### Defect formation energy, outward shift of the neighbours and maximum shift of a host atom of sodium vacancies

Table of defect formation energy, outward shift of the neighbours and maximum shift of a host atom for 12 sodium vacancies. The calculations were done in Quantum ESPRESSO 7.5 with PBE.

\begin{tabular}{lrrrrr}
\hline
crystal & crystal structure & defect & defect formation energy (eV) & mean outward shift of neighbours (Å) & max. shift of a host atom (Å) \\
\hline
NaCd3 & Fm-3m & Na vacancy, cell of 31 atoms & 0.04 & -0.33 & 0.3 \\
NaLiPt4 & F-43m & Na vacancy, cell of 23 atoms & 2.27 & -0.11 & 0.4 \\
NaLiO & P6\_3/mmc & Na vacancy, cell of 23 atoms & 2.23 & -0.09 & 0.3 \\
NaBi & P4/mmm & Na vacancy, cell of 31 atoms & 0.38 & -0.07 & 0.2 \\
Na2AuAs & Cmcm & Na vacancy, cell of 31 atoms & 1.61 & -0.06 & 0.4 \\
NaCrSeS & R3m & Na vacancy, cell of 27 atoms & 1.96 & 0.01 & 0.1 \\
NaAlO2 & R-3m & Na vacancy, +1.2\% biaxial strain in the (0001) plane, cell of 27 atoms & 3.40 & 0.04 & 0.1 \\
Na5Ag3O4 & I4/mmm & Na vacancy (10-fold site), cell of 23 atoms & 1.87 & 0.05 & 0.1 \\
NaLiNb2O6 & R3 & Na vacancy, cell of 39 atoms & 4.37 & 0.06 & 0.1 \\
NaBr & rock salt & Na vacancy, cell of 31 atoms & 4.29 & 0.09 & 0.1 \\
Na2LiF3 & P-3m1 & Na vacancy, cell of 23 atoms & 5.87 & 0.11 & 0.2 \\
Na2CaOF2 & P4/mmm & Na vacancy, cell of 23 atoms & 2.95 & 0.12 & 0.2 \\
\hline
\end{tabular}

The defect formation energy of the Na vacancy in Na2LiF3 is highest in the table at 5.87 eV, while that of the Na vacancy in NaCd3 is lowest at 0.04 eV. On the whole, crystals with a larger outward shift of the neighbours also have a higher defect formation energy, though not every pair follows this. The Na vacancy in Na2AuAs and the Na vacancy in NaLiPt4 don't fit this. The outward shift of the neighbours of the Na vacancy in Na2AuAs is larger (-0.06 Å vs. -0.11 Å), but its defect formation energy of 1.61 eV is lower than the 2.27 eV of the Na vacancy in NaLiPt4.